**Table of surface energy, minimum direct gap, electron affinity and ionisation energy for films with (10-10) faces**

Here are 10 films with (10-10) faces with their surface energy, minimum direct gap, electron affinity and ionisation energy. The values come from r2SCAN calculations run in VASP.

| crystal | crystal structure | film | surface energy (J/m²) | minimum direct gap (eV) | electron affinity (eV) | ionisation energy (eV) |
|---|---|---|---|---|---|---|
| HgS(10-10) | wurtzite | 7.2 Å | 0.192 | 0.91 | 4.83 | 5.74 |
| CdTe(10-10) | wurtzite | 15.8 Å | 0.240 | 1.55 | 3.99 | 5.54 |
| Cd3TeSe2(10-10) | P6_3mc | 7.6 Å | 0.263 | 1.46 | 4.12 | 5.58 |
| Mg3Zn2CdTe6(10-10) | P31m | 6.7 Å | 0.318 | 2.87 | 3.15 | 5.92 |
| HgSe(10-10) | P3_121 | 6.2 Å | 0.330 | 1.28 | 4.44 | 5.73 |
| GaSb(10-10) | wurtzite | 15.2 Å | 0.482 | 0.82 | 3.99 | 4.62 |
| InAs(10-10) | wurtzite | 14.9 Å | 0.498 | 0.72 | 4.36 | 5.08 |
| GaAs(10-10) | wurtzite | 3.4 Å | 0.502 | 2.33 | 3.39 | 5.53 |
| InN(10-10) | wurtzite | 12.2 Å | 1.438 | 0.35 | 4.87 | 5.22 |
| BP(10-10) | wurtzite | 13.8 Å | 1.601 | 1.68 | 4.42 | 5.09 |

Crystals with a higher surface energy mostly have a lower ionisation energy, though not in every case. This does not hold for InN(10-10) and GaSb(10-10), though: the surface energy of InN(10-10) is higher (1.438 J/m² compared with 0.482 J/m²), yet its ionisation energy is higher than that of GaSb(10-10) (5.22 eV compared with 4.62 eV). The highest surface energy belongs to BP(10-10) (1.601 J/m²), the lowest to HgS(10-10) (0.192 J/m²).